The table lists the mean nearest-neighbour distance and density of 12 crystals of space group Pm, calculated with PBE in GPAW 26.7.0. Only the mean atomic mass is not a calculated value. It is derived from the formula.

```
crystal       mean atomic mass (u)  mean nearest-neighbour distance (Å)  density (g/cm³)
Al3InAs4                        62                               2.4982              4.1
Ta2PtWSi2Ge2                   118                               2.5398             12.3
Ge3SnC4                         48                               1.8126              5.8
Mn2ZnCdSe4                      75                               2.5171              4.9
In3BiAsP                       110                               2.6746              5.8
TaVO5                           45                               1.8325              5.7
Ni3RuSi2Ge2                     60                               2.3508              7.4
Si3GeSn2N8                      36                               1.8046              4.6
ZrHf3Si4                        92                               2.5992              8.8
Si6SnC                          37                               2.1772              3.3
Si2Ge4SnPb                      84                               2.5039              5.3
ZrTa3Si4                        93                               2.5326              9.7
```

At the two ends of the density range are Ta2PtWSi2Ge2, with 12.3 g/cm³, and Si6SnC, with 3.3 g/cm³. Sorting by density roughly sorts by mean atomic mass too: a higher density mostly goes with a higher mean atomic mass. Ge3SnC4 and Mn2ZnCdSe4 break the pattern. Ge3SnC4 has the higher density, 5.8 g/cm³ to 4.9 g/cm³, but its mean atomic mass is lower, 48 u to 75 u. The lower density of Mn2ZnCdSe4 comes from the space its atoms occupy. Its volume per atom is 25.62 Å³, compared with 13.75 Å³ for Ge3SnC4, and this outweighs its heavier atoms. Crystals that contain tantalum (3 of them) average 9.2 g/cm³ in density, compared with 5.6 g/cm³ for the remaining entries. The density hardly separates In3BiAsP (5.8 g/cm³) from TaVO5 (5.7 g/cm³). The mean atomic mass does, at 110 u against 45 u.